**Minimum direct gap, volume per atom and density of crystals of space group P2/m**

The minimum direct gap, volume per atom and density given below for 13 crystals of space group P2/m were obtained from r2SCAN+D3(BJ)-ATM calculations performed with the unnamed code. The mean atomic mass is fixed by the chemical formula and is therefore not a result of the calculations.

```
crystal	mean atomic mass (u)	minimum direct gap (eV)	volume per atom (Å³)	density (g/cm³)
TaPBr8	85	0.5	29.32	4.8
TaSbBr8	94	0.5	31.79	4.9
TaAsBr8	90	0.7	30.10	4.9
TaBiBr8	103	0.8	32.46	5.3
ZrPtSe2S2	85	0.9	22.62	6.2
ScSbTe3	110	1.0	31.72	5.8
HfPtSe2S2	99	1.0	22.61	7.3
ZrPtS4	69	1.2	20.90	5.5
SnSeS	77	1.3	24.95	5.1
ZrHfS4	66	1.4	22.74	4.8
ZrSi3O8	25	1.8	8.94	4.7
HfSi3O8	33	2.3	8.87	6.1
CaCdBr4	79	3.7	30.81	4.2
```

There is a general tendency for the minimum direct gap to decrease as the mean atomic mass increases. The trend does not hold for ScSbTe3 and TaPBr8. The mean atomic mass is higher for ScSbTe3 (110 u) than for TaPBr8 (85 u), but the minimum direct gap of ScSbTe3, 1.0 eV, is larger than the 0.5 eV of TaPBr8. A comparison of CaCdBr4 with ZrHfS4 gives a further counter-example. Despite its higher mean atomic mass (79 u, against 66 u for ZrHfS4), CaCdBr4 shows a minimum direct gap of 3.7 eV, which is larger than the value of 1.4 eV obtained for ZrHfS4. The minimum direct gap neither rises nor falls consistently on going down the group in the series TaPBr8 0.5 eV, TaAsBr8 0.7 eV, TaSbBr8 0.5 eV, TaBiBr8 0.8 eV. Averaged over the 4 crystals that contain tantalum, the minimum direct gap is 0.6 eV. For the other crystals the average is 1.6 eV.